For 7 crystals of space group R3m we calculated the band gaps with RPBE, using Quantum ESPRESSO 7.5, and the results are collected in the following table. All structures used here had first been relaxed with PBE. We list the mean atomic mass for reference. It is worked out from the formula, not from the calculations.

```json
[
  {"crystal": "Pt3Pb2TeS", "band gap (eV)": 0.00, "mean atomic mass (u)": 165.6},
  {"crystal": "Ga2In2Sb3As", "band gap (eV)": 0.00, "mean atomic mass (u)": 101.2},
  {"crystal": "HfNbCN", "band gap (eV)": 0.00, "mean atomic mass (u)": 74.4},
  {"crystal": "K2TaNbO6", "band gap (eV)": 2.36, "mean atomic mass (u)": 44.8},
  {"crystal": "Al5As3P2", "band gap (eV)": 1.44, "mean atomic mass (u)": 42.2},
  {"crystal": "Al2AsP", "band gap (eV)": 1.50, "mean atomic mass (u)": 40.0},
  {"crystal": "KNbO3", "band gap (eV)": 2.51, "mean atomic mass (u)": 36.0}
]
```

Crystals with a larger band gap mostly have a lower mean atomic mass. Not every pair fits. K2TaNbO6 has a band gap of 2.36 eV and Al5As3P2 one of 1.44 eV, so the band gap of K2TaNbO6 is larger, but the mean atomic mass of K2TaNbO6 is higher: 44.8 u, compared with 42.2 u for Al5As3P2.

Whether all of these crystals can be made is not something these calculations can answer, and some of them have so far only been described on paper.